Density and mean nearest-neighbour distance in crystals of two elements from calculations

The table below gives the density and mean nearest-neighbour distance for 11 crystals of two elements. All numbers come from SevenNet-l3i5 calculations run in SevenNet.

| crystal | structure | density (g/cm³) | mean nearest-neighbour distance (Å) |
|---|---|---|---|
| SiO2 | P4_2/mnm | 4.1 | 1.78 |
| CrN | WC type | 6.8 | 2.02 |
| Si7Sn | Cm | 3.0 | 2.39 |
| Al3Ni2 | P-3m1 | 4.8 | 2.44 |
| Cr3Pt | P6_3/mmc | 11.4 | 2.49 |
| ZnS | NiAs type | 4.8 | 2.56 |
| GaSb | wurtzite | 5.3 | 2.68 |
| W3Mo2 | R-3m | 15.3 | 2.75 |
| TiPt | R-3m | 12.9 | 2.78 |
| SnSb | Pmna | 6.9 | 3.04 |
| InBi | rock salt | 8.6 | 3.15 |

The largest mean nearest-neighbour distance in the table belongs to InBi (3.15 Å). The smallest mean nearest-neighbour distance belongs to SiO2 (1.78 Å). In most cases, a larger mean nearest-neighbour distance goes with a higher density. One exception can be seen when InBi is compared with W3Mo2. InBi has the larger mean nearest-neighbour distance, 3.15 Å against 2.75 Å. But its density is lower, 8.6 g/cm³ against 15.3 g/cm³.